**Band gap and lattice parameter c of crystals of space group P31m that contain nitrogen**

The table below lists the band gap and lattice parameter c of 12 crystals of space group P31m that contain nitrogen, all calculated with LAK in VASP.

```
crystal,band gap (eV),c (Å)
Al2GaB3N6,4.928,4.714
AlGa2B3N6,4.679,4.765
ScAl2B3N6,4.203,4.698
Al6AsN5,3.780,5.204
ScAl2Ga3N6,3.478,5.143
Al3Ga2InN6,2.887,5.229
Al2Ga3InN6,2.794,5.233
Sc6AsN5,2.327,5.508
Al6P5N,2.280,6.128
ScAl2In3N6,1.941,5.494
Y3Al2InN6,1.773,5.552
Ga3B2SbAs3N3,0.000,5.662
```

Taken as a whole, the entries with a larger band gap show a smaller lattice parameter c in most cases. The trend does not hold for Al6P5N and Y3Al2InN6. Although the band gap of Al6P5N is larger (2.280 eV compared with 1.773 eV), its lattice parameter c of 6.128 Å is larger than the 5.552 Å of Y3Al2InN6. The band gaps range from 0.000 eV for Ga3B2SbAs3N3 to 4.928 eV for Al2GaB3N6.

These results do not indicate whether every crystal listed can be made. Some of them exist only on paper.